### Calculated minimum direct gap, density, mean nearest-neighbour distance and formation energy for crystals that contain nitrogen

The table lists 12 crystals that contain nitrogen with their minimum direct gap, density, mean nearest-neighbour distance and formation energy. We calculated these values with optB88-vdW, using CP2K. These calculations do not show whether all of these crystals can be made. Some exist only on paper.

```
crystal,structure,minimum direct gap (eV),density (g/cm³),mean nearest-neighbour distance (Å),formation energy (eV/atom)
SiGe3SnPbN8,Pm,0.73,5.9,1.872,0.047
B2AsN,Cmm2,0.80,3.2,1.591,0.043
SiGeSnN4,Cm,0.94,6.0,1.926,-0.125
Sc2GaIn3N6,Cm,1.13,6.7,2.220,-0.643
ZrGeN2,R-3m,1.23,6.0,2.313,-0.768
HfSiGe3SnN8,Pm,1.42,5.7,1.853,-0.440
YScInN3,Imm2,1.54,6.1,2.309,-1.306
YGaN2,R-3m,1.63,6.3,2.282,-1.014
Sc2Al3GaN6,Cm,1.78,4.6,2.072,-1.455
YAl2N3,Immm,1.99,4.7,2.078,-1.442
Si5GeN8,Pm,4.28,3.5,1.749,-1.051
BN,Fmm2,4.59,2.3,1.451,-1.436
```

We observe a positive trend between the mean nearest-neighbour distance and the density. Exceptions may occur. The trend does not hold for ZrGeN2 and Sc2GaIn3N6. ZrGeN2 has a mean nearest-neighbour distance of 2.313 Å, which is larger than the 2.220 Å of Sc2GaIn3N6. Its density of 6.0 g/cm³ is still lower than the 6.7 g/cm³ of Sc2GaIn3N6. At 6.7 g/cm³, Sc2GaIn3N6 shows the highest density of the set. BN shows the lowest, with 2.3 g/cm³.